Computed Young's modulus and longitudinal speed of sound of selected crystals that contain mercury

The following table gives calculated Young's modulus and longitudinal speed of sound for 13 crystals that contain mercury. The calculations used PET-OMAD-S and were carried out with UPET 0.3.1.

```
crystal            structure  Young's modulus (GPa)  longitudinal speed of sound (km/s)
BeHg3Te4               P-43m                     42                               2.988
ZnCd3HgSe5                Cc                     46                               3.524
HgTe               NiAs type                     15                               2.442
Rb2HgO2               I4/mmm                     32                               2.801
Mg5HgSe2S4                Cm                     40                               4.554
Zn3Hg3Se5S              P3m1                     51                               3.442
SrHg2As2               P-3m1                     49                               2.966
Zn6CdHgS8               P3m1                     72                               4.682
Cd2HgS3                 Imm2                     44                               3.739
Hg3Te2S                 P3m1                     35                               2.787
Hg4SeS3                P-43m                     38                               3.087
Al2HgS4                  I-4                     57                               4.129
RbHgBr3     cubic perovskite                     24                               2.748
```

Across the table, the Young's modulus mostly rises with the longitudinal speed of sound, though not in every case. One case that departs from this is Mg5HgSe2S4, whose longitudinal speed of sound of 4.554 km/s exceeds the 3.442 km/s of Zn3Hg3Se5S, while its Young's modulus of 40 GPa is lower than the 51 GPa of Zn3Hg3Se5S. Separating the 7 crystals that contain sulfur from the others gives mean values of the longitudinal speed of sound of 3.774 km/s and 2.912 km/s, respectively. Within the table, the longitudinal speed of sound is highest for Zn6CdHgS8, at 4.682 km/s, and lowest for HgTe, at 2.442 km/s.